# The electron affinity, minimum direct gap and ionisation energy of films with (110) faces

Calculations with PBE, carried out in GPAW, provide the electron affinity, minimum direct gap and ionisation energy of the 10 films with (110) faces listed in the table below. The calculations were performed on crystal structures that had first been relaxed with PBEsol.

```
crystal,crystal structure,film,electron affinity (eV),minimum direct gap (eV),ionisation energy (eV)
SrS(110),–,"8 Å, Sr at the surface",1.91,2.27,4.179
PbTe(110),rock salt,9.1 Å,3.59,1.00,4.513
ZrNF(110),half-Heusler,5.5 Å,2.33,2.62,4.868
InAs(110),zinc blende,6.5 Å,4.48,0.89,4.875
SiTe2(110),I-42d,11.1 Å,4.14,0.98,5.108
BeTe(110),zinc blende,11.9 Å,3.57,2.20,5.219
BC2N(110),P222_1,10.2 Å,5.14,0.33,5.463
AlCuSe2(110),I-42d,3.9 Å,2.99,2.56,5.548
Li2GeO3(110),Cmc2_1,14.3 Å,2.49,3.54,5.994
SiO2(110),C222_1,4.3 Å,2.10,5.96,8.054
```

On the whole, the electron affinity is smaller where the minimum direct gap is larger. Li2GeO3(110) departs from this tendency: its minimum direct gap is larger than that of SrS(110) (3.54 eV against 2.27 eV), yet its electron affinity is larger (2.49 eV against 1.91 eV).